Values of density and volume per atom for 19 crystals that contain hydrogen follow. They were calculated with PBE in VASP. The mean atomic mass is not calculated but follows from the formula.

```
crystal             mean atomic mass (u)  density (g/cm³)  volume per atom (Å³)
Dy2H (CdI2 type)                     109              8.5                 21.25
Ta2H3 (C2/m)                          73             13.9                  8.73
NbSnH2 (P4/mmm)                       53              7.2                 12.24
Ta2H5 (I4/mmm)                        52              9.0                  9.71
BaH2 (P3m1)                           46              3.4                 22.44
Zn2H (P6/mmm)                         44              5.2                 14.14
HfH3Cl (Cmcm)                         43              4.9                 14.74
PbH2O3 (P6mm)                         43              6.4                 11.16
WH3Cl4 (P-6m2)                        41              3.6                 18.73
SmH3 (P6_3/mmc)                       38              6.1                 10.43
Rb2AlH4 (P6/mmm)                      29              1.4                 33.49
Mg8H (Imm2)                           22              1.7                 20.79
Al2H (I4/mmm)                         18              1.6                 18.72
Al2H (R3m)                            18              2.4                 12.56
AlH (C2/m)                            14              2.1                 11.24
MnH5 (R-3m)                           10              2.5                  6.51
BeHN2 (R-3m)                          10              2.6                  6.09
MgH2 (cubic Laves)                     9              1.7                  8.74
LiBe3H6 (P4_2/m)                       4              0.9                  7.00
```

On the whole, the density is higher where the mean atomic mass is higher. Rb2AlH4 is an exception: its mean atomic mass is higher than that of MnH5 (29 u against 10 u), yet its density is lower (1.4 g/cm³ against 2.5 g/cm³).

The volume per atom of Rb2AlH4 is 33.49 Å³, against 6.51 Å³ for MnH5. This is why Rb2AlH4 is less dense than MnH5 despite its heavier atoms. The 4 crystals that contain aluminium have a mean density of 1.9 g/cm³, the others one of 5.2 g/cm³.